The table lists the electron affinity, ionisation energy and band gap of 6 films with (11-20) faces, as calculated with WC in GPAW. The crystal structures had been relaxed with HSE06 before these calculations.

| crystal | crystal structure | film | electron affinity (eV) | ionisation energy (eV) | band gap (eV) |
|---|---|---|---|---|---|
| MgZn2P2(11-20) | P-3m1 | 3.9 Å | 3.648 | 5.1 | 1.42 |
| CsIBr2(11-20) | R-3m | 9.6 Å | 4.061 | 5.8 | 1.75 |
| AlBPN(11-20) | P3m1 | 7.9 Å | 3.465 | 5.2 | 1.77 |
| MgSnPbSe3(11-20) | P3m1 | 4.1 Å | 3.269 | 5.1 | 1.82 |
| GaBiTeO6(11-20) | P312 | 10.4 Å | 4.755 | 6.9 | 2.19 |
| GaSiO3(11-20) | P-31m | 7.0 Å | 4.067 | 7.3 | 3.19 |

When the crystals are compared by ionisation energy, those with the higher values are mostly found to have a larger band gap too. This does not hold for every pair. CsIBr2(11-20) has a higher ionisation energy than MgSnPbSe3(11-20) (5.8 eV against 5.1 eV), but a smaller band gap (1.75 eV against 1.82 eV). Among the listed crystals, the band gap is largest for GaSiO3(11-20), at 3.19 eV, and smallest for MgZn2P2(11-20), at 1.42 eV.